For 9 crystals with the Heusler structure, the Fermi velocity and maximum atomic spin moment given below were calculated with PBE using PySCF 2.15.1. A relaxation with PBEsol preceded these calculations and supplied the crystal structures.

| crystal | mean Fermi velocity (×10⁵ m/s) | max. spin moment of an atom (μB) |
|---|---|---|
| TbZn2Ga | 2.623 | 6.6 |
| TbGaCd2 | 2.055 | 6.5 |
| TbGaAg2 | 7.072 | 6.1 |
| FePd2Pt | 3.096 | 3.4 |
| FeCoPd2 | 2.582 | 3.3 |
| TaFe2W | 3.104 | 1.5 |
| TmInAg2 | 1.012 | 1.4 |
| TmInAu2 | 1.205 | 1.3 |
| TiTaFe2 | 3.677 | 0.8 |

Knowing the maximum atomic spin moment of one of these crystals gives little indication of its Fermi velocity. The maximum atomic spin moment ranges from 0.8 μB for TiTaFe2 to 6.6 μB for TbZn2Ga. Of the entries, 3 contain terbium. Their maximum atomic spin moment averages 6.4 μB, against 1.9 μB for the others.